We calculate the Fermi velocity and density of states near the Fermi level of 12 crystals of space group P3m1 with SCAN, using VASP, and collect the results below. A prior PBEsol relaxation fixes the structures used here. The mean atomic mass column reflects the formula of each crystal, not a computed value.

```
crystal,mean atomic mass (u),mean Fermi velocity (×10⁵ m/s),DOS within 0.2 eV of the Fermi level (states/eV per atom)
GaInAsN,68.4,4.55,0.30
TaVCN,64.5,3.07,0.62
CrFeAsP,53.4,4.17,0.44
CrWN2,66.0,3.28,0.31
CrCoAsP,54.2,3.08,0.66
AuBiTe2,165.3,4.78,0.28
PtTeSe,133.9,5.32,0.28
ZnCuO2,40.2,2.27,0.63
SrSiSb2,89.8,2.71,0.85
InBSb2,92.3,4.98,0.24
MnSnPN,54.7,3.72,0.34
BaSiSb2,102.2,3.59,0.83
```

The density of states near the Fermi level ranges from 0.24 states/eV per atom for InBSb2 up to 0.85 states/eV per atom for SrSiSb2. A higher Fermi velocity usually goes with a lower density of states near the Fermi level in this set. The trend fails for BaSiSb2 against TaVCN: BaSiSb2 leads in Fermi velocity (3.59 ×10⁵ m/s against 3.07 ×10⁵ m/s), but its density of states near the Fermi level is higher (0.83 states/eV per atom against 0.62 states/eV per atom). The mean density of states near the Fermi level is 0.64 states/eV per atom over the 3 crystals that contain antimony and 0.43 states/eV per atom over the others.